## Volume per atom and density of crystals that contain arsenic

The rows hold 17 crystals that contain arsenic. Their volume per atom and density are calculated values, obtained with optB88-vdW in CP2K 2026.2. Mean atomic masses follow from the formulas. They are not results of the calculations.

```json
[
  {"crystal": "Al3B5As4N4 (Cm)", "volume per atom (Å³)": 14.320, "mean atomic mass (u)": 31, "density (g/cm³)": 3.6},
  {"crystal": "AlB7As8 (Pmm2)", "volume per atom (Å³)": 19.835, "mean atomic mass (u)": 44, "density (g/cm³)": 3.7},
  {"crystal": "Ga4AsPN2 (P2_1)", "volume per atom (Å³)": 16.644, "mean atomic mass (u)": 52, "density (g/cm³)": 5.1},
  {"crystal": "Ca4As2Se (P-6m2)", "volume per atom (Å³)": 36.949, "mean atomic mass (u)": 56, "density (g/cm³)": 2.5},
  {"crystal": "AlGa3As2P2 (Pm)", "volume per atom (Å³)": 22.308, "mean atomic mass (u)": 56, "density (g/cm³)": 4.2},
  {"crystal": "ScAs (rock salt)", "volume per atom (Å³)": 20.714, "mean atomic mass (u)": 60, "density (g/cm³)": 4.8},
  {"crystal": "Ca2As5P (Cm)", "volume per atom (Å³)": 23.296, "mean atomic mass (u)": 61, "density (g/cm³)": 4.3},
  {"crystal": "Ga5SbAsP3 (P1)", "volume per atom (Å³)": 23.328, "mean atomic mass (u)": 64, "density (g/cm³)": 4.5},
  {"crystal": "AlGa5BiAs5 (P3m1)", "volume per atom (Å³)": 25.599, "mean atomic mass (u)": 80, "density (g/cm³)": 5.2},
  {"crystal": "CaCd2As2 (P-3m1)", "volume per atom (Å³)": 24.940, "mean atomic mass (u)": 83, "density (g/cm³)": 5.5},
  {"crystal": "In2AsP (Ima2)", "volume per atom (Å³)": 28.309, "mean atomic mass (u)": 84, "density (g/cm³)": 4.9},
  {"crystal": "CdSnAsP (Cc)", "volume per atom (Å³)": 28.233, "mean atomic mass (u)": 84, "density (g/cm³)": 5.0},
  {"crystal": "In5As4P (Imm2)", "volume per atom (Å³)": 29.357, "mean atomic mass (u)": 90, "density (g/cm³)": 5.1},
  {"crystal": "In6Sb3AsP2 (P31m)", "volume per atom (Å³)": 32.262, "mean atomic mass (u)": 99, "density (g/cm³)": 5.1},
  {"crystal": "ZnTlAsSe (R3m)", "volume per atom (Å³)": 28.364, "mean atomic mass (u)": 106, "density (g/cm³)": 6.2},
  {"crystal": "In2SbAs (P3m1)", "volume per atom (Å³)": 33.445, "mean atomic mass (u)": 107, "density (g/cm³)": 5.3},
  {"crystal": "SrHg2As2 (R-3m)", "volume per atom (Å³)": 28.363, "mean atomic mass (u)": 128, "density (g/cm³)": 7.5}
]
```

Sort the rows by mean atomic mass, and the volume per atom mostly rises along with it. CdSnAsP and Ca4As2Se go against this. CdSnAsP has the higher mean atomic mass (84 u against 56 u) but the smaller volume per atom (28.233 Å³ against 36.949 Å³). Split the table. The 4 crystals that contain indium average 30.843 Å³ in volume per atom, the remaining ones 24.069 Å³. The volume per atom of Ca4As2Se is the largest here, at 36.949 Å³. That of Al3B5As4N4 is the smallest, at 14.320 Å³.